**Films that contain niobium: work function and density of states near the Fermi level from calculation**

The work function and density of states near the Fermi level shown for these 13 films that contain niobium are calculated values, obtained with WC in SIESTA 5.4.2. All geometries had first been relaxed with r2SCAN, a different method from the one used here.

| crystal | crystal structure | film | work function (eV) | DOS within 0.2 eV of the Fermi level (states/eV per atom) |
|---|---|---|---|---|
| ZrTiNbN3(110) | I4mm | 4.4 Å | 2.24 | 0.57 |
| Nb8Ru(101) | I4/mmm | 9.2 Å | 3.26 | 1.03 |
| HfTaNbC3(010) | Imm2 | 6.7 Å | 3.28 | 0.26 |
| TaNbC2(11-20) | R-3m | 7.9 Å | 3.71 | 0.47 |
| NbN(10-10) | NiAs type | 10.1 Å | 3.83 | 0.40 |
| NbW8(100) | I4/mmm | 19.0 Å | 3.85 | 0.59 |
| Nb2Cr2CN(110) | P4mm | 8.6 Å | 4.00 | 0.62 |
| TiNbAl6(010) | C2/m | 9.5 Å | 4.11 | 0.60 |
| TaNb2Al9(001) | Immm | 11.5 Å | 4.12 | 0.43 |
| NbMo(110) | CsCl type | 9.0 Å | 4.12 | 0.87 |
| NbWGe4(100) | C2/m | 12.5 Å | 4.15 | 0.57 |
| Nb2AsP(010) | Imm2 | 5.1 Å | 4.20 | 1.02 |
| NbVO4(110) | I4_1md | 7.0 Å | 4.93 | 0.46 |

Set against each other, the work functions and densities of states near the Fermi level of these crystals scatter without a clear pattern.